Below you will find 10 crystals of space group C2. Their formation energy and band gap were calculated with r2SCAN, and VASP 6.6.1 was the program used.

| crystal | formation energy (eV/atom) | band gap (eV) |
|---|---|---|
| TiSiO4 | −3.1162 | 4.11 |
| LaTa2AlO8 | −3.2276 | 3.93 |
| ZnCd2S3 | −0.8481 | 1.80 |
| Y2Sc4AlIn3N10 | −1.3467 | 1.64 |
| Mg2Ge2SbAs3 | −0.2947 | 0.92 |
| CuAsN2 | 0.4897 | 0.00 |
| NiCu4Sn | 0.0350 | 0.00 |
| Hf3Si3P8 | −0.4368 | 0.00 |
| RuMo | 0.0911 | 0.00 |
| Al3Mo3SiGe2 | −0.3142 | 0.00 |

Next, compare band gap and formation energy. In this table, a larger band gap usually goes along with a lower formation energy. Not every pair follows it. Compare Mg2Ge2SbAs3 and Hf3Si3P8: the band gap of Mg2Ge2SbAs3 is 0.92 eV, that of Hf3Si3P8 is 0.00 eV, but for the formation energy we find −0.2947 eV/atom for Mg2Ge2SbAs3 and −0.4368 eV/atom for Hf3Si3P8, so the formation energy of Mg2Ge2SbAs3 is higher. The highest formation energy belongs to CuAsN2, at 0.4897 eV/atom. At the other end sits LaTa2AlO8, whose formation energy of −3.2276 eV/atom is the lowest in the table.